### Table of bulk modulus, elastic constant C13 and longitudinal speed of sound: crystals that contain selenium

We calculated the bulk modulus, elastic constant C13 and longitudinal speed of sound of 19 crystals that contain selenium with PET-MAD-S 1.6 in UPET and give the results in the table.

| crystal | structure | bulk modulus (GPa) | C13 (GPa) | longitudinal speed of sound (km/s) |
|---|---|---|---|---|
| InCuSeS | P-4 | 63 | 55.5 | 4.20 |
| Cd6SeS5 | P3m1 | 59 | 43.9 | 4.01 |
| Ge3Se2S | P-3m1 | 57 | 42.6 | 4.49 |
| Cd5Hg3SeS7 | P3m1 | 57 | 42.0 | 3.59 |
| Mg3Cd5SeS7 | R3m | 58 | 41.6 | 4.51 |
| Zn4CdSe2S3 | R3m | 65 | 40.7 | 4.60 |
| Mg5Hg3SeS7 | P3m1 | 55 | 39.0 | 4.22 |
| Hg5Se2S3 | R3m | 50 | 36.5 | 2.98 |
| CdPbTeSe | R3m | 48 | 34.5 | 3.06 |
| Mg5TeSe2S2 | I4mm | 56 | 34.3 | 5.32 |
| Zn4TeSe2S | P3m1 | 59 | 33.8 | 4.36 |
| Cd4Hg2Te3Se3 | P3m1 | 42 | 28.9 | 3.04 |
| BeCdTeSe | P3m1 | 51 | 28.5 | 3.97 |
| Ge4TeSe3 | R3m | 27 | 24.5 | 3.02 |
| Zr4SeS7 | R3m | 43 | 20.2 | 4.59 |
| K2ZnSiSe4 | I-4 | 28 | 19.9 | 3.49 |
| CaAl4PbSe8 | P422 | 37 | 19.8 | 3.78 |
| K6NbVSe8 | R3 | 18 | 12.4 | 2.73 |
| K6TaNbSe8 | R3 | 17 | 11.8 | 2.69 |

In most cases a crystal whose elastic constant C13 is higher than another's also has a bulk modulus that is higher. Mg5Hg3SeS7 and Zn4TeSe2S go the other way. Although the elastic constant C13 of Mg5Hg3SeS7 is higher (39.0 GPa versus 33.8 GPa), its bulk modulus of 55 GPa is lower than the 59 GPa found for Zn4TeSe2S.

These calculations say nothing about whether each crystal can be made, and some of them exist only on paper.